## Data on band gap and formation energy for crystals of space group I4/mcm that contain oxygen

The table lists band gap and formation energy for 13 crystals of space group I4/mcm that contain oxygen, calculated with PBE in Quantum ESPRESSO. The mean atomic mass follows directly from the formula of each crystal and is not a result of the calculations.

| crystal | band gap (eV) | formation energy (eV/atom) | mean atomic mass (u) |
|---|---|---|---|
| LuInO3 | 1.62 | -2.1391 | 68 |
| LuAlO3 | 4.16 | -3.2452 | 50 |
| LaAlO3 | 3.56 | -3.2740 | 43 |
| AlInO3 | 0.78 | -2.0625 | 38 |
| SrRuO3 | 0.00 | -1.7695 | 47 |
| LuGaO3 | 3.66 | -2.5418 | 59 |
| CaTiO3 | 2.31 | -3.1365 | 27 |
| LuYO3 | 2.65 | -3.2745 | 62 |
| LuScO3 | 1.50 | -2.9586 | 54 |
| SrCu2B2O6 | 0.00 | -1.8896 | 30 |
| AlGaO3 | 0.55 | -1.9676 | 29 |
| KBa4Sb3O | 1.03 | -1.3399 | 108 |
| LaLuO3 | 3.04 | -3.4358 | 72 |

In LuAlO3 4.16 eV, LuGaO3 3.66 eV, LuInO3 1.62 eV, only one element changes, and the band gap decreases with each step down its group. Where the formation energy is higher, the band gap is mostly smaller. An exception is LuAlO3: its formation energy is higher than that of LaLuO3 (-3.2452 eV/atom against -3.4358 eV/atom), but its band gap is larger (4.16 eV against 3.04 eV). A further exception is LuGaO3: its formation energy is higher than that of LuYO3 (-2.5418 eV/atom against -3.2745 eV/atom), yet its band gap is larger (3.66 eV against 2.65 eV). Splitting the table into the 6 crystals that contain lutetium and the rest gives a mean band gap of 2.77 eV for the first group and 1.18 eV for the second.